We calculated the maximum gap near the Fermi level and maximum atomic spin moment for 13 point defects in crystals that contain germanium with AM05 in VASP. The results are given in the table. Before these calculations, the crystal structures had been relaxed with PBE.

```
crystal     crystal structure                                                               defect  max. gap near the Fermi level (eV)  max. spin moment of an atom (μB)
HfGeO4                 I4_1/a                                           Al-doped, cell of 24 atoms                                 4.0                               0.1
Zr3GeO8                 I-42m                           Zr vacancy (8-fold site), cell of 23 atoms                                 3.9                               0.5
Hf2SiGeO8                 I-4                                           Ta-doped, cell of 24 atoms                                 3.6                               0.7
Si5GeN8                    Pm                           Si vacancy (site 5 of 5), cell of 27 atoms                                 3.2                               0.6
Mg2TiGeO6                  R3                                     F interstitial, cell of 41 atoms                                 3.0                               0.2
Si5Ge7N16                  P1                                            C-doped, cell of 28 atoms                                 2.1                               0.4
MgGeO3                    R-3                                           Ag-doped, cell of 40 atoms                                 2.1                               0.4
Si2GeN4                    P1                                           Sb-doped, cell of 28 atoms                                 2.0                               0.2
SiGe5N8                    Pm                                            C-doped, cell of 28 atoms                                 1.5                               0.4
Mg2GeSnO6                  R3                                           Bi-doped, cell of 40 atoms                                 1.4                               0.1
Ge3N4                   I-43d                                            C-doped, cell of 28 atoms                                 0.6                               0.4
Ti2Pt2SiGe                R3m  V-doped, −0.8% biaxial strain in the (0001) plane, cell of 24 atoms                                 0.6                               1.1
HfGe5N8                    Pm                                            C-doped, cell of 28 atoms                                 0.4                               0.4
```

Sorting the crystals by maximum gap near the Fermi level left their maximum atomic spin moment values in no recognisable order. The largest maximum gap near the Fermi level in the table belonged to Al-doped HfGeO4, at 4.0 eV, while C-doped HfGe5N8 had the smallest maximum gap near the Fermi level, at 0.4 eV.